### Mean nearest-neighbour distance, minimum optical phonon frequency and maximum zone-centre phonon frequency without LO shift for crystals of space group R-3m

Calculated mean nearest-neighbour distance, minimum optical phonon frequency and maximum zone-centre phonon frequency without LO shift of 7 crystals of space group R-3m are given below. Method: PET-OMat-S. Program: UPET. Mean atomic mass is fixed by the formula and is not a calculated quantity.

```
crystal  mean nearest-neighbour distance (Å)  mean atomic mass (u)  min. optical phonon at Γ (cm⁻¹)  max. phonon at Γ, no LO shift (cm⁻¹)
CoCuS2                                2.3507                  46.6                             29.3                                   295
HgPSe2                                2.7419                  97.4                             42.5                                   266
LuOF                                  2.2708                  70.0                             98.9                                   496
MgHf                                  3.0551                 101.4                            103.2                                   220
FeCuSi4                               2.3100                  38.6                            112.2                                   373
CuIr                                  2.6580                 127.9                            117.1                                   241
NaRuO2                                2.1670                  39.0                            163.5                                   477
```

Of the crystals listed, MgHf has the largest mean nearest-neighbour distance and NaRuO2 the smallest. As a tendency, mean nearest-neighbour distance is smaller in crystals whose maximum zone-centre phonon frequency without LO shift is higher. One exception: HgPSe2, with maximum zone-centre phonon frequency without LO shift 266 cm⁻¹, has a mean nearest-neighbour distance of 2.7419 Å, while CuIr, with maximum zone-centre phonon frequency without LO shift 241 cm⁻¹, has 2.6580 Å. So HgPSe2 has the higher maximum zone-centre phonon frequency without LO shift but its mean nearest-neighbour distance is larger.